Here are 15 point defects in crystals that contain tin with their density of states near the Fermi level, distance to the site's neighbours and change in volume per atom. None of these numbers were measured. They come from r2SCAN calculations run in VASP.

```
crystal    crystal structure                      defect  DOS within 0.4 eV of the Fermi level (states/eV per atom)  mean distance to neighbours (Å)  change in volume (%)
Sc2SnS4               P4/mmm                       25% N                                                      0.112                           2.6003                  -8.0
AuSn               NiAs type                      25% Cu                                                      0.331                           2.7164                  -5.0
Ge5Sn3                 P-43m                     8.33% C                                                      0.066                           2.1006                  -4.9
CuAgSn                I4/mmm                      25% Zn                                                      0.334                           2.7577                  -4.1
Sn                   diamond                    6.25% Al                                                      0.186                           2.6945                  -2.5
Cs4Au7Sn2               R-3m  Al-doped, cell of 26 atoms                                                      0.231                           2.6035                  -1.8
Cu5AuSn2                Amm2                      25% As                                                      0.272                           2.7655                  -1.8
KAu4Sn2               I4/mcm  Na-doped, cell of 28 atoms                                                      0.336                           3.3512                  -1.3
Si2GeSn                 P3m1                      25% Mg                                                      0.163                           2.5856                  -1.0
ZrHfSn                 P-62m  Nb-doped, cell of 27 atoms                                                      0.502                           2.8177                  -0.6
CuAg2Sn                 Pmmn                    12.5% In                                                      0.263                           2.9001                  -0.3
LaCu2Sn2              P4/nmm                    12.5% Sb                                                      0.303                           2.6071                  -0.1
GeSn             zinc blende                      25% In                                                      0.304                           2.6375                   0.0
SiSnC2                   R3m  Bi-doped, cell of 28 atoms                                                      0.116                           2.2212                   0.7
PtSn               NiAs type                      25% Ag                                                      0.401                           2.8644                   3.2
```

The density of states near the Fermi level ranges from 0.066 states/eV per atom for Ge5Sn3 with 8.33% C up to 0.502 states/eV per atom for Nb-doped ZrHfSn. Crystals with a larger distance to the site's neighbours mostly have a higher density of states near the Fermi level as well. The rule is not strict, though. Not every crystal fits. CuAg2Sn with 12.5% In has a larger distance to the site's neighbours than AuSn with 25% Cu, 2.9001 Å against 2.7164 Å. Yet its density of states near the Fermi level is lower, 0.263 states/eV per atom against 0.331 states/eV per atom. Compare Sc2SnS4 with 25% N and GeSn with 25% In. Their distance to the site's neighbours barely differs: 2.6003 Å against 2.6375 Å. Their density of states near the Fermi level does: 0.112 states/eV per atom against 0.304 states/eV per atom. 3 crystals in the table contain germanium. Their mean density of states near the Fermi level is 0.178 states/eV per atom. For the rest, it is 0.282 states/eV per atom.